The table below lists the formation energy and lattice parameter a of 11 crystals of space group I4/mcm that contain tellurium, all calculated with PET-MAD-S 1.6 in UPET.

\begin{tabular}{lrr}
\hline
crystal & formation energy (eV/atom) & a (Å) \\
\hline
GaCuTe2 & 0.0967 & 7.649 \\
AlAuTe2 & -0.0433 & 7.984 \\
GaTe & -0.2572 & 8.282 \\
AlInTe2 & -0.4802 & 8.646 \\
InTlTe2 & -0.5118 & 8.633 \\
LiGaTe2 & -0.6295 & 7.978 \\
LiInTe2 & -0.6349 & 8.138 \\
NaInTe2 & -0.7631 & 8.315 \\
KInTe2 & -0.9179 & 8.711 \\
RbInTe2 & -0.9241 & 8.924 \\
KAlTe2 & -0.9876 & 8.646 \\
\hline
\end{tabular}

No crystal here exceeds RbInTe2 in lattice parameter a, which reaches 8.924 Å, and none falls below GaCuTe2, at 7.649 Å. The lattice parameter a and the formation energy are broadly linked in an inverse way, in that crystals with a larger lattice parameter a mostly show a lower formation energy. The tendency does not hold everywhere. Compared with LiGaTe2, GaTe has a larger lattice parameter a (8.282 Å against 7.978 Å) but a higher formation energy (-0.2572 eV/atom against -0.6295 eV/atom). If we separate the 3 crystals that contain gallium from the rest, the mean lattice parameter a comes to 7.970 Å for that group and 8.500 Å for the others.